Computed formation energy, shear modulus and volume per atom for crystals that contain aluminium

Using PET-OMAD-S in UPET, we computed the formation energy, shear modulus and volume per atom of 13 crystals that contain aluminium. The table summarizes what came out.

| crystal | structure | formation energy (eV/atom) | shear modulus (GPa) | volume per atom (Å³) |
|---|---|---|---|---|
| Al2Ga2In4Sb3As5 | Pm | −0.17 | 23 | 27.8 |
| Al3Ga3Sb2As4 | Pc | −0.26 | 33 | 24.8 |
| AlGa2As3 | Cc | −0.35 | 37 | 22.8 |
| Al3As2P | Cc | −0.48 | 38 | 22.0 |
| Nb3Al | Pm-3n | −0.18 | 45 | 17.0 |
| AlBSbP | R3m | −0.09 | 52 | 19.2 |
| Ti4Al3Cu | I4/mmm | −0.31 | 54 | 15.2 |
| Al2AsN | P-4m2 | −0.61 | 55 | 15.7 |
| HfAlPd2 | P6_3/mmc | −0.85 | 56 | 16.5 |
| ScAlGaIn3N6 | Cm | −0.59 | 59 | 13.7 |
| TiNbAl2W2C2 | P3m1 | −0.42 | 112 | 13.4 |
| Sc4AlInN6 | Cmmm | −1.51 | 140 | 11.0 |
| Sc4Al3N7 | C2/m | −1.71 | 154 | 10.0 |

- Sorting by shear modulus and by volume per atom gives broadly opposite orders, since crystals with a higher shear modulus tend to have a smaller volume per atom.
- A counterexample: HfAlPd2 (shear modulus 56 GPa, volume per atom 16.5 Å³) and Ti4Al3Cu (shear modulus 54 GPa, volume per atom 15.2 Å³). The shear modulus of HfAlPd2 is higher, yet its volume per atom is larger.
- Of the crystals listed, Sc4Al3N7 has the highest shear modulus (154 GPa) and Al2Ga2In4Sb3As5 has the lowest shear modulus (23 GPa).